### Results for point defects in crystals that contain germanium: distance to the site's neighbours and change in volume per atom

The table lists the distance to the site's neighbours and change in volume per atom of 15 point defects in crystals that contain germanium, calculated with MACE-MPA-0 in MACE.

<table>
<tr><th>crystal</th><th>crystal structure</th><th>defect</th><th>mean distance to neighbours (Å)</th><th>change in volume (%)</th></tr>
<tr><td>Si4Ge3Sn5</td><td>P3m1</td><td>20% Sb</td><td>2.739</td><td>1.0</td></tr>
<tr><td>Ta2W2Si7Ge</td><td>Cm</td><td>14.3% As</td><td>2.690</td><td>2.0</td></tr>
<tr><td>K2GeAs2</td><td>Ibam</td><td>25% Se</td><td>2.663</td><td>0.1</td></tr>
<tr><td>WMoSi2Ge2</td><td>P4mm</td><td>Cr-doped, cell of 24 atoms</td><td>2.641</td><td>-0.9</td></tr>
<tr><td>Si11Ge</td><td>P3m1</td><td>Bi-doped, cell of 48 atoms</td><td>2.625</td><td>1.1</td></tr>
<tr><td>Si3Ge9Sn4</td><td>P3m1</td><td>8.33% In</td><td>2.620</td><td>0.1</td></tr>
<tr><td>MnAlGe</td><td>P4/nmm</td><td>Ni-doped, cell of 24 atoms</td><td>2.603</td><td>-1.4</td></tr>
<tr><td>SiGe3</td><td>P3m1</td><td>As-doped, cell of 48 atoms</td><td>2.516</td><td>-0.2</td></tr>
<tr><td>MgGeAs2</td><td>I-42d</td><td>P-doped, cell of 32 atoms</td><td>2.378</td><td>-0.6</td></tr>
<tr><td>Si13Ge3</td><td>Cm</td><td>P-doped, cell of 32 atoms</td><td>2.371</td><td>-0.8</td></tr>
<tr><td>PdIrGe</td><td>P4/nmm</td><td>Ni-doped, cell of 24 atoms</td><td>2.361</td><td>-1.0</td></tr>
<tr><td>Si6GeC5</td><td>Cm</td><td>As-doped, cell of 48 atoms</td><td>2.292</td><td>-0.2</td></tr>
<tr><td>Si5Ge7</td><td>R3</td><td>7.14% N</td><td>2.089</td><td>-4.8</td></tr>
<tr><td>HgGeN2</td><td>P3m1</td><td>25% Li</td><td>2.084</td><td>-4.7</td></tr>
<tr><td>GeSn3O8</td><td>Cmmm</td><td>Al-doped, cell of 24 atoms</td><td>1.960</td><td>-3.8</td></tr>
</table>

The change in volume per atom mostly increases along with the distance to the site's neighbours, with some exceptions. The tendency does not hold for Ni-doped MnAlGe and As-doped Si6GeC5. Although Ni-doped MnAlGe has a larger distance to the site's neighbours (2.603 Å against 2.292 Å), its change in volume per atom is smaller (-1.4 % against -0.2 %). Of the crystals in the table, Ta2W2Si7Ge with 14.3% As has the largest change in volume per atom, at 2.0 %, and Si5Ge7 with 7.14% N has the smallest change in volume per atom, at -4.8 %.